We calculated the minimum direct gap and mean nearest-neighbour distance of 11 crystals of space group P4/mmm that contain oxygen with LDA. The calculations were run in GPAW, and the results are collected in the table below.

```
crystal    minimum direct gap (eV)  mean nearest-neighbour distance (Å)
MgScNO                       0.697                                2.152
BaTiSO2                      0.732                                2.260
LiGaO2                       1.026                                1.924
LuBi2IO4                     1.865                                2.387
K2TaNbO6                     2.000                                2.131
HfSnPb2O6                    2.428                                2.183
YScAl2O6                     2.506                                1.951
Ca2ZrPbO6                    2.740                                2.198
KLaZr2O6                     3.194                                2.190
BaCaZr2O6                    3.462                                2.201
LaYAl2O6                     3.467                                1.991
```

The largest minimum direct gap in the table belongs to LaYAl2O6 (3.467 eV). The smallest minimum direct gap belongs to MgScNO (0.697 eV). Sorting the table by the minimum direct gap leaves the mean nearest-neighbour distance without any clear pattern. Of the crystals listed, 3 contain zirconium. Their mean minimum direct gap is 3.132 eV, while that of the others is 1.840 eV.

It should be kept in mind that not every crystal listed here is known to be makeable. Some have so far been studied only in calculations.